## Density of states near the Fermi level and work function of sheets that contain titanium

We calculated the density of states near the Fermi level and work function of 13 sheets that contain titanium. The method was PBE. The calculations ran in Quantum ESPRESSO.

```
crystal       DOS within 0.2 eV of the Fermi level (states/eV per atom)  work function (eV)
Ti2ReSn2Se10                                                       0.51                5.52
Ti2SeS2                                                            0.79                4.61
TiSnSe4                                                            0.22                5.77
TiReS4                                                             0.30                5.81
TiSeS                                                              0.23                5.53
TiWSe2S2                                                           0.45                5.78
TiWTe4                                                             0.65                4.96
TiSnS4                                                             0.14                6.30
TiReSe4                                                            0.40                5.27
Ti2WSn2Se10                                                        0.40                5.41
ZrTiTe2Se2                                                         0.27                5.03
ZrTiBi2Br2                                                         0.62                4.39
TiSe2                                                              0.27                5.34
```

TiSnS4 has the largest work function, with 6.30 eV. ZrTiBi2Br2 has the smallest, with 4.39 eV. As a rule, a larger work function goes with a lower density of states near the Fermi level in this table.

Not every pair follows the trend. For TiWSe2S2, the work function is 5.78 eV and the density of states near the Fermi level is 0.45 states/eV per atom. For ZrTiTe2Se2, they are 5.03 eV and 0.27 states/eV per atom. So TiWSe2S2 has the larger work function but the higher density of states near the Fermi level. A similar work function does not mean a similar density of states near the Fermi level. TiWTe4 and ZrTiTe2Se2 show this. Their work functions are 4.96 eV and 5.03 eV, their densities of states near the Fermi level 0.65 states/eV per atom and 0.27 states/eV per atom. Group the crystals by whether they contain tin. There are 4 that do, with a mean work function of 5.75 eV. The others have a mean work function of 5.19 eV.